## Lattice parameter b, volume per atom and minimum direct gap of crystals of space group Immm that contain nitrogen

Below are the lattice parameter b, volume per atom and minimum direct gap for 6 crystals of space group Immm that contain nitrogen. All values were calculated with PBEsol using GPAW 26.7.0.

```
crystal  b (Å)  volume per atom (Å³)  minimum direct gap (eV)
Hf2SeN2   4.12                  17.3                    1.850
Sc2AlN3   4.41                  10.3                    1.538
Sc2GaN3   4.45                  10.7                    1.699
Y4InN5    4.83                  13.9                    0.798
Hf2SN2    4.14                  16.4                    1.975
Hf2TeN2   4.12                  18.8                    0.735
```

Splitting the table, the 3 crystals that contain hafnium give a mean lattice parameter b of 4.13 Å and the remaining ones 4.56 Å. In most cases, a crystal with a larger volume per atom has a smaller lattice parameter b. Y4InN5 goes against this tendency. Its volume per atom is larger than that of Sc2AlN3 (13.9 Å³ against 10.3 Å³), yet its lattice parameter b, 4.83 Å, is larger than the 4.41 Å of Sc2AlN3.